# Films that contain tellurium: ionisation energy, surface energy, mean nearest-neighbour distance and band gap

The calculations used r2SCAN as implemented in the unnamed code. They were carried out for 12 films that contain tellurium. The table gives the resulting ionisation energy, surface energy, mean nearest-neighbour distance and band gap.

| crystal | crystal structure | film | ionisation energy (eV) | surface energy (J/m²) | mean nearest-neighbour distance (Å) | band gap (eV) |
|---|---|---|---|---|---|---|
| PbTe(11-20) | NiAs type | 13.5 Å | 4.594 | 0.3 | 3.11 | 0.810 |
| GeSnSb2Te5(010) | Cm | 6.2 Å | 4.645 | 0.1 | 2.78 | 0.977 |
| Al2CuAgTe4(100) | I-42m | 9.1 Å | 5.205 | 0.8 | 2.56 | 0.982 |
| HfTe2(001) | Fd-3m | 5.6 Å | 5.303 | 0.4 | 2.77 | 0.802 |
| Cd2Hg3Te3Se2(010) | Cm | 9.2 Å | 5.441 | 0.2 | 2.67 | 1.178 |
| ZnBeTe2(110) | I-42d | 8.3 Å | 5.540 | 0.4 | 2.46 | 2.409 |
| MgHgTe2(110) | I-42d | 13.7 Å | 5.609 | 0.3 | 2.77 | 1.661 |
| Zn2Cd3Te3S2(11-20) | R3m | 6.4 Å | 5.707 | 0.3 | 2.53 | 2.063 |
| MgCdTe2(11-20) | P3m1 | 6.9 Å | 5.875 | 0.3 | 2.76 | 2.639 |
| Zn5Te3S2(11-20) | R3m | 4.1 Å | 5.902 | 0.2 | 2.38 | 3.087 |
| Cd6TeS5(100) | C2 | 12.6 Å | 5.940 | 0.4 | 2.53 | 1.690 |
| Zn2BeTeSe2(11-20) | P3m1 | 4.0 Å | 6.042 | 0.3 | 2.30 | 3.188 |

The band gap and the ionisation energy tend to rise together. This holds for most, though not necessarily all, entries. An exception appears with GeSnSb2Te5(010) and HfTe2(001). With 0.977 eV, GeSnSb2Te5(010) has the larger band gap, while HfTe2(001) has 0.802 eV. The ionisation energy of GeSnSb2Te5(010), 4.645 eV, is lower than the 5.303 eV of HfTe2(001). The tendency also fails for ZnBeTe2(110) relative to Cd6TeS5(100). Here ZnBeTe2(110) is the crystal with the larger band gap, 2.409 eV as opposed to 1.690 eV. Its ionisation energy, however, is lower than that of Cd6TeS5(100), with 5.540 eV as opposed to 5.940 eV. The 4 crystals that contain zinc have a mean band gap of 2.687 eV. The others have a mean of 1.342 eV. No crystal in the table exceeds the band gap of Zn2BeTeSe2(11-20), which is 3.188 eV. None falls below that of HfTe2(001), which is 0.802 eV.